The table lists 11 crystals of space group Pmm2 with their Fermi velocity and mean nearest-neighbour distance, calculated with PBE in CP2K.

<table>
<tr><th>crystal</th><th>mean Fermi velocity (×10⁵ m/s)</th><th>mean nearest-neighbour distance (Å)</th></tr>
<tr><td>GaInAsN</td><td>5.17</td><td>2.216</td></tr>
<tr><td>PtIrSi2</td><td>4.85</td><td>2.432</td></tr>
<tr><td>TaGeSnC</td><td>4.76</td><td>2.257</td></tr>
<tr><td>Li2TiTa</td><td>3.94</td><td>2.735</td></tr>
<tr><td>TaWC2</td><td>3.64</td><td>2.214</td></tr>
<tr><td>TaAgIrMo</td><td>3.37</td><td>2.798</td></tr>
<tr><td>HfWC2</td><td>3.01</td><td>2.219</td></tr>
<tr><td>TaNbSiC</td><td>2.92</td><td>2.365</td></tr>
<tr><td>ZrMoSnC</td><td>2.83</td><td>2.270</td></tr>
<tr><td>ZrVSnC</td><td>2.65</td><td>2.234</td></tr>
<tr><td>KTiSeO</td><td>1.67</td><td>2.277</td></tr>
</table>

The Fermi velocity is of no clear help in judging the mean nearest-neighbour distance for these crystals. Of all entries, the mean nearest-neighbour distance is largest for TaAgIrMo, at 2.798 Å, and smallest for TaWC2, at 2.214 Å.